### Table of maximum atomic spin moment and gap between filled and empty levels for point defects in crystals that contain germanium

This table covers maximum atomic spin moment and gap between filled and empty levels for 6 point defects in crystals that contain germanium. The numbers come from calculations. They were run in the unnamed plane-wave code with PBEsol0. The geometries were not relaxed in this step. They had been relaxed with PBEsol before.

| crystal | crystal structure | defect | max. spin moment of an atom (μB) | gap between filled and empty levels (eV) |
|---|---|---|---|---|
| Ge3N4 | Fd-3m | C-doped, cell of 28 atoms | 0.35 | 0.0 |
| SiGeN2O | P2_1 | B-doped, cell of 30 atoms | 0.37 | 1.5 |
| ZrHfSiGeO8 | I-4 | Nb-doped, cell of 48 atoms | 0.53 | 3.5 |
| Zr2HfGeO8 | Pm | Ga-doped, cell of 24 atoms | 0.59 | 1.3 |
| Zr3GeO8 | I-42m | V-doped, cell of 24 atoms | 0.89 | 4.0 |
| Si3Ge4Sn | I2_12_12_1 | Fe-doped, cell of 32 atoms | 2.69 | 0.0 |

Consider the crystals that contain zirconium. There are 3 of them. On average their gap between filled and empty levels is 2.9 eV, against 0.5 eV for the others. Sort the crystals by gap between filled and empty levels. The maximum atomic spin moment then shows no clear order.